**Maximum atomic spin moment and volume per atom computed for crystals that contain gadolinium**

We calculate the maximum atomic spin moment and volume per atom of 19 crystals that contain gadolinium with PBE+U in VASP, and the following table reports the results. The column of mean atomic masses follows from the formulas and owes nothing to the calculations.

\begin{tabular}{lrrrr}
\hline
crystal & structure & max. spin moment of an atom (μB) & volume per atom (Å³) & mean atomic mass (u) \\
\hline
K3GdP2O8 & P2\_1/m & 6.84 & 14.72 & 33.2 \\
K2NaGdCl6 & Fm-3m & 6.85 & 31.39 & 47.1 \\
Gd6Al23B & I4/mmm & 6.93 & 18.97 & 52.5 \\
RbGd3F10 & Fm-3m & 6.84 & 15.20 & 53.4 \\
Li2LaGdSi3 & Cmcm & 6.92 & 19.81 & 56.3 \\
GdTlMo2O8 & P4/nnc & 6.84 & 16.01 & 56.8 \\
GdMoC3 & Pmmn & 6.88 & 12.60 & 57.8 \\
Gd2Al7Ga3 & P6\_322 & 6.96 & 19.01 & 59.4 \\
GdAl4Ga4Cu4 & I4/mmm & 6.93 & 15.71 & 61.4 \\
Gd2Ni5Si4 & C2/m & 6.92 & 15.13 & 65.5 \\
GdNi9Ge2 & I4\_1/amd & 6.89 & 12.79 & 69.2 \\
GdCo3RuB & P6/mmm & 6.94 & 12.93 & 74.3 \\
Gd3Al2Sb3P6 & I-43m & 7.05 & 26.47 & 76.9 \\
Gd2NiP2 & P6\_3/mmc & 6.90 & 19.83 & 87.0 \\
Gd3Ag2P4 & Pnnm & 6.88 & 21.88 & 90.2 \\
K2GdIn7 & Cmcm & 6.99 & 29.98 & 103.9 \\
Gd2Ag2Ge3 & P2\_1/m & 6.95 & 21.13 & 106.9 \\
Gd4MgRh & F-43m & 7.07 & 28.24 & 126.0 \\
Gd3NiIr & C2/m & 7.03 & 23.94 & 144.5 \\
\hline
\end{tabular}

On the whole, the mean atomic mass grows with the maximum atomic spin moment, although the trend admits exceptions. Gd2Al7Ga3 and Gd3Ag2P4 depart from the trend. With a maximum atomic spin moment of 6.96 μB, Gd2Al7Ga3 exceeds Gd3Ag2P4 (6.88 μB), yet the mean atomic mass of Gd2Al7Ga3, 59.4 u, is lower than that of Gd3Ag2P4, 90.2 u.